**Films with (110) faces that contain nitrogen: electron affinity, mean nearest-neighbour distance and minimum direct gap**

This brief covers 10 films with (110) faces that contain nitrogen. The electron affinity, mean nearest-neighbour distance and minimum direct gap in the table come from my PBE calculations in Quantum ESPRESSO.

\begin{tabular}{lrrrrr}
\hline
crystal & crystal structure & film & electron affinity (eV) & mean nearest-neighbour distance (Å) & minimum direct gap (eV) \\
\hline
NbN(110) & I4\_1md & 5.1 Å & 2.9 & 2.122 & 0.3 \\
InN(110) & zinc blende & 14.3 Å & 4.9 & 2.157 & 0.3 \\
YSc2In2N5(110) & I4mm & 9.4 Å & 3.4 & 2.243 & 0.4 \\
ScN(110) & rock salt & 12.8 Å & 3.1 & 2.147 & 0.7 \\
Ca3BN3(110) & P4/mmm & 7.6 Å & 2.1 & 1.890 & 0.9 \\
GaN(110) & zinc blende & 11.2 Å & 4.3 & 1.934 & 1.5 \\
Al2InN3(110) & Cmc2\_1 & 9.8 Å & 3.8 & 1.909 & 1.6 \\
LaTaN2F2(110) & Cmc2\_1 & 7.5 Å & 2.2 & 2.003 & 2.7 \\
AlN(110) & zinc blende & 10.9 Å & 3.0 & 1.866 & 2.7 \\
BN(110) & zinc blende & 5.1 Å & 3.9 & 1.485 & 3.3 \\
\hline
\end{tabular}

On the whole, a larger minimum direct gap mostly comes with a smaller mean nearest-neighbour distance here. LaTaN2F2(110) and Ca3BN3(110) do not fit the tendency. With 2.7 eV against 0.9 eV, LaTaN2F2(110) has the larger minimum direct gap, while its mean nearest-neighbour distance of 2.003 Å is larger than the 1.890 Å of Ca3BN3(110).